Each row of the table corresponds to one of 9 yttrium-doped crystals and gives its change in volume per atom, distance to the site's neighbours and substitution energy. The values were calculated with SevenNet-l3i5 using SevenNet.

| crystal | crystal structure | defect | change in volume (%) | mean distance to neighbours (Å) | substitution energy (eV) |
|---|---|---|---|---|---|
| SrF2 | fluorite | Y-doped, cell of 24 atoms | −2.58 | 2.3626 | 1.3 |
| Ca4AlBi | P4mm | Y-doped, cell of 24 atoms | −1.39 | 3.4272 | 0.3 |
| LaAlO3 | R-3c | Y-doped, cell of 40 atoms | −0.64 | 2.6688 | 0.4 |
| La | hcp | Y-doped, +0.8% biaxial strain in the (0001) plane, cell of 36 atoms | −0.26 | 3.6948 | 0.0 |
| ZrNi5 | F-43m | Y-doped, cell of 24 atoms | 1.38 | 2.8594 | 0.4 |
| HfTiSi4 | C2/m | Y-doped, cell of 36 atoms | 1.39 | 2.8419 | 0.7 |
| Sc9ZrIn2 | P4/mmm | Y-doped, cell of 24 atoms | 1.51 | 3.2706 | 0.3 |
| Hf2AgSb3 | P-4m2 | Y-doped, cell of 24 atoms | 1.92 | 3.1450 | −0.9 |
| Zr3TiO8 | I-42m | Y-doped, cell of 24 atoms | 2.71 | 2.2919 | 1.7 |

The substitution energy is highest for Y-doped Zr3TiO8, with 1.7 eV, and lowest for Y-doped Hf2AgSb3, with −0.9 eV. Across the table, crystals with a larger distance to the site's neighbours tend to have a lower substitution energy, although the trend is not strict. One departure from this trend is Y-doped Ca4AlBi: its distance to the site's neighbours of 3.4272 Å is larger than that of Y-doped Hf2AgSb3 (3.1450 Å), yet its substitution energy, 0.3 eV, is higher than the −0.9 eV of Y-doped Hf2AgSb3. Every defect is treated as neutral, and its energy is given for the exchange of atoms with the pure elements.